Crystals of space group Pmm2 that contain sulfur: band gaps

Using GPAW 26.7.0 with local orbitals at the PBEsol level, we obtained the band gaps of 7 crystals of space group Pmm2 that contain sulfur, as listed below. Structural relaxation had been carried out beforehand with r2SCAN. From the formula alone, the mean atomic mass is fixed, so it is not a computed result.

```
crystal,mean atomic mass (u),band gap (eV)
Mg3ZnSeS3,39.2,2.473
Mg2Zn2SeS3,44.3,2.065
Zn4SeS3,54.6,1.684
Mg2Cd2Te2SeS,80.0,1.023
Zn2Cd2Te2SeS,90.2,0.443
Cd2Ge2Te2SeS,92.0,0.000
Cd2Hg2Te2SeS,124.0,0.000
```

A higher mean atomic mass mostly goes together with a smaller band gap. A mean band gap of 0.366 eV is found for the 4 crystals that contain cadmium, and one of 2.074 eV for all others.